## Comparing crystals of space group Pmm2 by density, maximum atomic spin moment, degree of spin polarisation near the Fermi level and lattice parameter a

The table below lists the density, maximum atomic spin moment, degree of spin polarisation near the Fermi level and lattice parameter a of 13 crystals of space group Pmm2, all calculated with LDA in SIESTA 5.4.2.

```
crystal     density (g/cm³)  max. spin moment of an atom (μB)  degree of spin polarisation (%)  a (Å)
InNi3Au3Sn           12.877                              0.23                            15.79   2.88
MgCrPBr               3.295                              3.59                            99.72   3.78
InCo3Au3Sn           12.737                              1.80                            52.53   2.88
MnFePdPt             12.974                              3.29                            12.06   2.70
KTiSeO                3.384                              0.91                            88.64   3.46
FeNi                  9.141                              2.46                            27.73   2.44
Co5Re3               15.148                              1.03                             8.89   2.59
RbTiSeO               3.987                              0.90                            88.99   3.47
Fe2NiPt              12.850                              2.59                            31.37   2.58
Ni3Pd                10.423                              0.68                            81.11   2.55
InCuSn2O6             6.186                              0.18                            64.07   3.43
CsTiSeO               4.588                              0.72                            48.33   3.50
Co3Pd                10.467                              1.67                            61.68   2.54
```

One trend stands out: when the density is higher, the degree of spin polarisation near the Fermi level is in most cases lower. Exceptions do occur, such as InCo3Au3Sn compared with FeNi. With 12.737 g/cm³ against 9.141 g/cm³, InCo3Au3Sn has the higher density, but its degree of spin polarisation near the Fermi level (52.53 %) is higher than that of FeNi (27.73 %).